For 12 films that contain indium, the electron affinity, surface energy, minimum direct gap and ionisation energy were calculated in GPAW at the r2SCAN level and are listed in the table.

\begin{tabular}{lrrrrrr}
\hline
crystal & crystal structure & film & electron affinity (eV) & surface energy (J/m²) & minimum direct gap (eV) & ionisation energy (eV) \\
\hline
LiInSe2(010) & Pna2\_1 & 4.2 Å & 3.73 & 0.397 & 2.7 & 6.417 \\
Al2In3As3P2(010) & Cm & 4.1 Å & 3.56 & 0.592 & 2.3 & 5.693 \\
AlInP2(100) & P-4m2 & 18.0 Å & 4.16 & 0.849 & 1.8 & 5.540 \\
In2O3(0001) & R-3c & 12.3 Å & 4.60 & 1.351 & 1.8 & 6.400 \\
ScIn2N3(100) & Cmc2\_1 & 10.7 Å & 4.11 & 1.530 & 1.7 & 5.612 \\
GaInAs2(11-20) & R3m & 8.3 Å & 3.84 & 0.582 & 1.4 & 5.215 \\
InCuTe2(110) & I-42d & 4.5 Å & 3.74 & 0.313 & 1.3 & 4.942 \\
Ga2InSb3(010) & Imm2 & 6.7 Å & 4.61 & 0.548 & 1.0 & 4.809 \\
In3Sb2As(100) & I-4m2 & 9.0 Å & 3.94 & 0.464 & 0.9 & 4.820 \\
Al2InAs3(11-20) & P3m1 & 6.2 Å & 4.75 & 0.765 & 0.9 & 5.507 \\
GaIn2SbAs2(010) & Imm2 & 12.9 Å & 3.92 & 0.594 & 0.8 & 4.763 \\
GaInSb2(11-20) & R3m & 6.7 Å & 4.52 & 0.501 & 0.7 & 4.837 \\
\hline
\end{tabular}

The ionisation energy is highest for LiInSe2(010) and lowest for GaIn2SbAs2(010), with values of 6.417 eV and 4.763 eV. The ionisation energy mostly follows the minimum direct gap. A crystal whose minimum direct gap is larger usually also has a higher ionisation energy. An exception appears with InCuTe2(110), whose minimum direct gap of 1.3 eV exceeds that of Al2InAs3(11-20) (0.9 eV). Its ionisation energy, 4.942 eV, is nevertheless lower than that of Al2InAs3(11-20), 5.507 eV. Ga2InSb3(010) and GaInSb2(11-20) form a further exception. Ga2InSb3(010)'s minimum direct gap is larger, at 1.0 eV against 0.7 eV, and still its ionisation energy is lower: 4.809 eV against 4.837 eV for GaInSb2(11-20).